Gathered in the table are 12 films with (11-20) faces, together with their ionisation energy, band gap and electron affinity as calculated with VASP using r2SCAN+rVV10. All crystals were first relaxed at the PBEsol level, and these structures were then used throughout.

| crystal | crystal structure | film | ionisation energy (eV) | band gap (eV) | electron affinity (eV) |
|---|---|---|---|---|---|
| GaBiO3(11-20) | R3c | 11.0 Å | 6.7 | 2.7 | 3.982 |
| Al2CO(11-20) | P-6m2 | 6.9 Å | 5.4 | 2.7 | 2.797 |
| Ga2AsN(11-20) | P3m1 | 3.6 Å | 5.5 | 2.3 | 3.195 |
| AlBN2(11-20) | P3m1 | 4.3 Å | 5.2 | 2.3 | 2.810 |
| KBiS2(11-20) | R-3m | 12.3 Å | 4.6 | 2.1 | 2.503 |
| Ge3Sn(11-20) | R3m | 4.2 Å, H-capped | 5.1 | 1.9 | 3.131 |
| AlGaInAs3(11-20) | P3m1 | 8.2 Å | 5.4 | 1.4 | 4.003 |
| Ga2In2AsP2N(11-20) | – | 8 Å, N at the surface | 5.4 | 1.3 | 4.092 |
| AlIn2Sb2As(11-20) | P3m1 | 11.1 Å | 5.0 | 0.9 | 4.100 |
| MgSnN2(11-20) | R3m | 6.8 Å | 5.3 | 0.7 | 4.639 |
| Al3Ga2AsP4(11-20) | R3m | 5.8 Å | 5.7 | 0.6 | 5.109 |
| Hg2TeSe(11-20) | R3m | 11.2 Å | 5.2 | 0.5 | 4.694 |

The data suggest that the band gap is generally smaller in crystals whose electron affinity is larger. A counterexample is provided by GaBiO3(11-20), whose electron affinity is larger than that of KBiS2(11-20) (3.982 eV against 2.503 eV) while its band gap is larger (2.7 eV against 2.1 eV). A similar electron affinity does not guarantee a similar band gap: GaBiO3(11-20) and AlGaInAs3(11-20), with 3.982 eV and 4.003 eV, have band gaps of 2.7 eV and 1.4 eV.